The table lists the maximum atomic spin moment, lattice parameter a and formation energy of 12 crystals of space group Fm-3m that contain oxygen, calculated with PBE+U in VASP 6.6.1.

| crystal | max. spin moment of an atom (μB) | a (Å) | formation energy (eV/atom) |
|---|---|---|---|
| Hf3MnO4F6 | 4.71 | 10.77 | -3.783 |
| Zr3MnO4F6 | 4.71 | 10.86 | -3.708 |
| Ti3MnO4F6 | 4.70 | 10.32 | -3.274 |
| Sr2GdReO6 | 6.87 | 8.42 | -2.945 |
| Ba2VCrO6 | 2.85 | 7.98 | -2.789 |
| Sr2NbNiO6 | 1.51 | 7.98 | -2.708 |
| Sr2CrAsO6 | 2.85 | 7.77 | -2.566 |
| Ba2VIrO6 | 0.00 | 8.01 | -2.429 |
| Ca2VNiO6 | 1.54 | 7.66 | -2.409 |
| InFe6O8 | 3.70 | 9.57 | -1.481 |
| MnCd6O8 | 3.23 | 9.41 | -1.468 |
| ZnFe6O8 | 3.61 | 9.43 | -1.386 |

The lattice parameter a ranges from 7.66 Å for Ca2VNiO6 to 10.86 Å for Zr3MnO4F6. In most pairs of crystals, the one with the larger maximum atomic spin moment also has the larger lattice parameter a. Sr2GdReO6 and Ti3MnO4F6 go against this tendency: Sr2GdReO6 has the larger maximum atomic spin moment (6.87 μB against 4.70 μB), yet its lattice parameter a is smaller (8.42 Å against 10.32 Å). The series Ti3MnO4F6 10.32 Å, Zr3MnO4F6 10.86 Å, Hf3MnO4F6 10.77 Å replaces one element by the next member of its group, and the lattice parameter a changes direction along the way. Of the crystals, 3 contain fluorine. Their mean lattice parameter a is 10.65 Å, compared with 8.47 Å for the rest. The calculations do not establish that all of these crystals can be made. Some of them are purely theoretical.